For 11 crystals that contain antimony, the densities of states near the Fermi level were calculated with PBEsol using FLEUR. The values are given below. Structural relaxation was done separately with r2SCAN, and the relaxed structures were used as input. Unlike the other columns, the mean atomic mass is taken from the formula rather than from the calculations.

| crystal | DOS within 0.2 eV of the Fermi level (states/eV per atom) | mean atomic mass (u) |
|---|---|---|
| Ti2CuSb3 (P-4m2) | 0.78 | 87.43 |
| CdSb (P4/mmm) | 0.47 | 117.09 |
| NiSb2 (Pnnm) | 0.42 | 100.74 |
| Ag3SbTe4 (C2/m) | 0.41 | 119.47 |
| MgSiSb2 (P3m1) | 0.41 | 73.98 |
| Zr2AlSb3 (P-4m2) | 0.38 | 95.79 |
| Cu2AgSb (F-43m) | 0.34 | 89.18 |
| Y3Sb2S (P-3m1) | 0.30 | 90.38 |
| SbAs (R3m) | 0.09 | 98.34 |
| AlBSb2 (R3m) | 0.05 | 70.33 |
| Ga3In2Sb5 (R3m) | 0.04 | 104.76 |

No consistent tendency linking density of states near the Fermi level to mean atomic mass can be made out from these data. Of all entries, Ti2CuSb3 has the highest density of states near the Fermi level, at 0.78 states/eV per atom, while Ga3In2Sb5 has the lowest density of states near the Fermi level, at 0.04 states/eV per atom.